Calculated minimum direct gaps of crystals of space group I-42d that contain nitrogen

The table lists the minimum direct gaps of 10 crystals of space group I-42d that contain nitrogen, calculated with HSE06 in VASP 6.6.1. Before these calculations, the crystal structures were relaxed with r2SCAN. The mean atomic mass came from the formula, not from the calculations.

\begin{tabular}{lrr}
\hline
crystal & minimum direct gap (eV) & mean atomic mass (u) \\
\hline
CuPN2 & 3.7 & 30.63 \\
GaInN2 & 1.5 & 53.14 \\
GaAlN2 & 4.2 & 31.18 \\
InAlN2 & 2.5 & 42.45 \\
BeGeN2 & 4.5 & 27.41 \\
CaSiN2 & 5.6 & 24.04 \\
MgSiN2 & 5.0 & 20.10 \\
CdGeN2 & 2.0 & 53.26 \\
MgGeN2 & 4.0 & 31.24 \\
BeSiN2 & 4.9 & 16.28 \\
\hline
\end{tabular}

The smallest minimum direct gap in the table belonged to GaInN2 (1.5 eV), the largest to CaSiN2 (5.6 eV). Crystals with a higher mean atomic mass mostly had a smaller minimum direct gap. CaSiN2 and BeSiN2 went against this. CaSiN2 had the higher mean atomic mass, 24.04 u against 16.28 u, but its minimum direct gap, 5.6 eV, was larger than the 4.9 eV of BeSiN2. Along BeSiN2 4.9 eV, MgSiN2 5.0 eV, CaSiN2 5.6 eV, with one element stepping down its group, each step raised the minimum direct gap. The mean minimum direct gap was 5.2 eV for the 3 crystals that contain silicon, against 3.2 eV for the rest.